Table of distance to the site's neighbours and change in volume per atom for point defects in crystals that contain germanium

Calculations with r2SCAN in VASP 6.6.1 give the distance to the site's neighbours and change in volume per atom of 15 point defects in crystals that contain germanium. The table collects the results.

```
crystal      crystal structure                      defect  mean distance to neighbours (Å)  change in volume (%)
Si5GeN8                    I-4                      20% In                           2.0421                  10.3
Si5Ge3                   P-43m                      10% In                           2.5087                   4.2
Pd3PtSi2Ge2                 Pm                      25% Sn                           2.7449                   2.9
SiGe5N8                     Pm                      10% Sb                           2.0329                   2.5
LaIrGe3                   I4mm  Sb-doped, cell of 25 atoms                           2.5499                   1.9
Ge2TeSe                   P3m1  In-doped, cell of 36 atoms                           3.0400                   0.9
Si7Ge                     R-3m  Al-doped, cell of 32 atoms                           2.5538                   0.8
CaSiGe                     R3m                    6.25% Sb                           2.6325                   0.8
Si5GeSn4                    Cm                    12.5% Sb                           2.6624                   0.5
Si4GeC3                   Pmm2                     16.7% N                           1.9979                   0.5
Si2GeC                      Cm                    5.56% Ga                           2.1194                   0.2
GeSn                      P3m1                    6.25% Sc                           2.6449                   0.2
W2Si3Ge                     Cm                      25% Ga                           2.6561                   0.0
Si5Ge                   Cmc2_1                     16.7% P                           2.3273                  −0.8
Si3Ge                   P2_1/m                       25% P                           2.3695                  −1.3
```

No clear connection between the distance to the site's neighbours and the change in volume per atom can be seen here.